### Table of distance to the site's neighbours, gap between filled and empty levels and maximum atomic spin moment for iron-doped crystals

The following table holds calculated distance to the site's neighbours, gap between filled and empty levels and maximum atomic spin moment for 10 iron-doped crystals. We run all calculations with r2SCAN in VASP.

```
crystal    crystal structure                      defect  mean distance to neighbours (Å)  gap between filled and empty levels (eV)  max. spin moment of an atom (μB)
InN                 wurtzite  Fe-doped, cell of 36 atoms                            1.999                                       0.0                               3.9
Al3InN4                P-43m  Fe-doped, cell of 32 atoms                            1.968                                       2.1                               3.9
Al3As2P                 P3m1  Fe-doped, cell of 24 atoms                            2.408                                       0.3                               3.6
CoH4Cl2O2               C2/m  Fe-doped, cell of 36 atoms                            2.058                                       0.3                               3.6
Al2Ga3As5                R3m  Fe-doped, cell of 30 atoms                            2.431                                       0.2                               3.6
VSe                     Cmcm  Fe-doped, cell of 32 atoms                            2.638                                       0.7                               3.3
NaBeAs              P6_3/mmc  Fe-doped, cell of 24 atoms                            2.335                                       0.5                               3.2
ScNbSi2O8              I-4m2  Fe-doped, cell of 36 atoms                            1.749                                       0.0                               3.2
TiPN3                   Amm2  Fe-doped, cell of 30 atoms                            1.951                                       0.4                               3.1
PtS                 P4_2/mmc  Fe-doped, cell of 32 atoms                            2.286                                       0.4                               2.1
```

On average, the maximum atomic spin moment comes to 3.7 μB for the 3 crystals that contain aluminium and to 3.2 μB for the rest. In this table, maximum atomic spin moment and gap between filled and empty levels show no clear relation.